## Table of minimum direct gap and ionisation energy, films that contain oxygen

The table lists the minimum direct gap and ionisation energy of 6 films that contain oxygen. All values were calculated with B3LYP in the unnamed plane-wave code. Structures come from an earlier relaxation with PBE.

```
crystal       crystal structure    film  minimum direct gap (eV)  ionisation energy (eV)
CO2(001)               P4_12_12   4.2 Å                    7.660                    10.6
V2Cd2O7(110)               C2/m  16.6 Å                    4.439                     8.3
Zr3HfO8(010)               Immm  10.4 Å                    4.468                     8.2
TiO2(001)                  Pnma  18.1 Å                    4.446                     7.7
HfTiO4(100)                C2/m  18.3 Å                    4.078                     6.8
TaAlN2O(010)                 Cc  12.2 Å                    2.745                     6.0
```

The minimum direct gap is largest for CO2(001) and smallest for TaAlN2O(010). The two values are 7.660 eV and 2.745 eV. A higher ionisation energy usually goes with a larger minimum direct gap in this table. The trend fails for V2Cd2O7(110) against Zr3HfO8(010). Ionisation energy: 8.3 eV and 8.2 eV. Minimum direct gap: 4.439 eV and 4.468 eV. The minimum direct gap of V2Cd2O7(110) is smaller despite the higher ionisation energy.